VASP calculations at the PBE level supplied the volume per atom and density of the 8 crystals that contain nickel collected here. The mean atomic mass is not a calculated result. It follows directly from the chemical formula.

```
crystal       structure  volume per atom (Å³)  density (g/cm³)  mean atomic mass (u)
Ni2CuO3           P-3m1                 9.382            6.753                    38
Mn3Al6NiCu2        P2/m                12.983            5.462                    43
VCo2NiSi2        Pmc2_1                11.806            6.650                    47
Zn5Ni4Ag         P4/mmm                12.924            8.602                    67
Ni3Pd        Cu3Au type                12.097            9.694                    71
Ni8BiSbAs6         Fmm2                15.632            8.298                    78
BaNi2GeSn          I4mm                22.367            6.623                    89
In2Ni3Sn2          C2/m                18.695            8.161                    92
```

At the top stands BaNi2GeSn, whose volume per atom of 22.367 Å³ is the largest in the table. At the other end lies Ni2CuO3, at 9.382 Å³. Crystals with a higher mean atomic mass tend to have a larger volume per atom as well. One pair that goes against it is Ni3Pd and Mn3Al6NiCu2. Although Ni3Pd has the higher mean atomic mass, 71 u compared with 43 u, its volume per atom of 12.097 Å³ is smaller than the 12.983 Å³ of Mn3Al6NiCu2.

Whether every crystal here can actually be made is a question these calculations cannot answer, and some are known only on paper.